# Calculated elastic constant C12, Debye temperature and elastic constant C13 of crystals of space group R3m

We calculated the elastic constant C12, Debye temperature and elastic constant C13 of 9 crystals of space group R3m with PET-OMat-S, using UPET. The results are collected in the table.

| crystal | C12 (GPa) | elastic Debye temperature (K) | C13 (GPa) |
|---|---|---|---|
| Ti3Cu7Mo3 | 162.8 | 332 | 110 |
| Ti2NbMoC4 | 158.4 | 767 | 183 |
| AlInCdO4 | 104.3 | 388 | 114 |
| Hf2CoNiSi2 | 101.0 | 375 | 108 |
| Al2CoCu2 | 97.8 | 400 | 77 |
| HfFe2MoSb2 | 85.4 | 340 | 99 |
| Si8PbC | 49.4 | 330 | 63 |
| Be3Cd2TeS4 | 37.2 | 300 | 45 |
| NaCrSeS | 30.1 | 345 | 29 |

Of the crystals in the table, Ti3Cu7Mo3 has the highest elastic constant C12 (162.8 GPa) and NaCrSeS the lowest (30.1 GPa). There is a tendency for the elastic constant C13 to be higher when the elastic constant C12 is higher. Compare Ti3Cu7Mo3 with Ti2NbMoC4. The elastic constant C12 of Ti3Cu7Mo3 is higher (162.8 GPa against 158.4 GPa), while its elastic constant C13 is lower (110 GPa against 183 GPa), contrary to the tendency. The mean elastic constant C12 is 135.5 GPa for the 3 crystals that contain molybdenum and 70.0 GPa for all others.

Calculations of this kind do not show whether all of these crystals can be made, and some of them exist only on paper.